### Mean nearest-neighbour distance, density and formation energy of crystals of space group P4/mmm

The mean nearest-neighbour distance, density and formation energy of 18 crystals of space group P4/mmm follow. They were calculated with GPAW 26.7.0, using r2SCAN. The mean atomic mass is not a calculated result. It follows from the formula.

<table>
<tr><th>crystal</th><th>mean nearest-neighbour distance (Å)</th><th>density (g/cm³)</th><th>mean atomic mass (u)</th><th>formation energy (eV/atom)</th></tr>
<tr><td>BiSb</td><td>3.1709</td><td>8.563</td><td>165.4</td><td>0.0825</td></tr>
<tr><td>Pb2TeSe</td><td>3.1802</td><td>8.011</td><td>155.2</td><td>-0.5531</td></tr>
<tr><td>InAu2Bi3</td><td>3.1775</td><td>12.170</td><td>189.3</td><td>0.1367</td></tr>
<tr><td>Ge2TeSe</td><td>2.8978</td><td>5.998</td><td>88.0</td><td>-0.0379</td></tr>
<tr><td>Cs2AuBiI6</td><td>3.2284</td><td>5.246</td><td>143.3</td><td>-1.0289</td></tr>
<tr><td>SrTi2PbO6</td><td>2.1213</td><td>6.670</td><td>48.7</td><td>-2.9672</td></tr>
<tr><td>La2Ga8Co</td><td>2.8069</td><td>6.869</td><td>81.3</td><td>-0.4359</td></tr>
<tr><td>NaAgSe</td><td>2.8342</td><td>4.916</td><td>69.9</td><td>-0.6579</td></tr>
<tr><td>NbCo2Pt</td><td>2.6354</td><td>12.738</td><td>101.5</td><td>-0.2905</td></tr>
<tr><td>Mg5CdO6</td><td>2.0873</td><td>4.491</td><td>27.5</td><td>-2.6040</td></tr>
<tr><td>Pb4Te2SeS</td><td>3.1296</td><td>7.859</td><td>149.4</td><td>-0.5274</td></tr>
<tr><td>Mg3ZnS4</td><td>2.5597</td><td>3.198</td><td>33.3</td><td>-1.4414</td></tr>
<tr><td>Sr3Zr2SnO9</td><td>2.2144</td><td>5.631</td><td>47.2</td><td>-3.1987</td></tr>
<tr><td>GeSnTeSe</td><td>2.9830</td><td>6.125</td><td>99.5</td><td>-0.1610</td></tr>
<tr><td>KNaCl2</td><td>3.0007</td><td>2.041</td><td>33.2</td><td>-2.1168</td></tr>
<tr><td>La2In8Ir</td><td>3.0734</td><td>8.339</td><td>126.2</td><td>-0.5605</td></tr>
<tr><td>Sn2TeSe</td><td>3.0994</td><td>6.190</td><td>111.0</td><td>-0.2952</td></tr>
<tr><td>K2ICl</td><td>3.3685</td><td>2.610</td><td>60.1</td><td>-1.9841</td></tr>
</table>

Of all entries, K2ICl has the largest mean nearest-neighbour distance: 3.3685 Å. At the other end is Mg5CdO6, with 2.0873 Å. The mean nearest-neighbour distance and the mean atomic mass tend to rise together. A larger mean nearest-neighbour distance usually comes with a higher mean atomic mass. Compare K2ICl and La2In8Ir. The mean nearest-neighbour distance of K2ICl is larger: 3.3685 Å against 3.0734 Å. But its mean atomic mass is lower: 60.1 u against 126.2 u. KNaCl2 is also an exception. Its mean nearest-neighbour distance is larger than that of NbCo2Pt, 3.0007 Å against 2.6354 Å. Yet its mean atomic mass is lower: 33.2 u against 101.5 u. The mean nearest-neighbour distance increases step by step in Ge2TeSe 2.8978 Å, Sn2TeSe 3.0994 Å, Pb2TeSe 3.1802 Å. Only one element changes, down the group. Compare GeSnTeSe and KNaCl2. Mean nearest-neighbour distance: 2.9830 Å and 3.0007 Å. Mean atomic mass: 99.5 u and 33.2 u. Similar mean nearest-neighbour distance, different mean atomic mass.